**Computed densities of states near the Fermi level across crystals of space group P4/mmm**

For 11 crystals of space group P4/mmm, densities of states near the Fermi level were computed with SIESTA at the vdW-DF-cx level and are collected below. Prior to these calculations, the geometries were relaxed using r2SCAN. Mean atomic masses follow directly from the chemical formulae and were not computed.

```
crystal	mean atomic mass (u)	DOS within 0.2 eV of the Fermi level (states/eV per atom)
LuInN2	79.45	0.044
CsLaGe2O6	51.31	0.141
Ba2TiPbO6	62.57	0.176
CsLaPb2O6	78.22	0.263
YGa5Co	70.92	0.274
LaInN2	70.44	0.352
LaYTi2O6	41.95	0.406
AlCu2Mo3	73.65	0.575
Nb3AlCu2	72.13	0.658
La2TlCdAg4	128.26	0.698
Ti3AlCu2	49.61	1.028
```

The highest density of states near the Fermi level in the table belongs to Ti3AlCu2 (1.028 states/eV per atom), the lowest to LuInN2 (0.044 states/eV per atom). Within this table, mean atomic mass gives little indication of density of states near the Fermi level. Among the 3 crystals that contain copper, the mean density of states near the Fermi level is 0.754 states/eV per atom. For all others it is 0.294 states/eV per atom.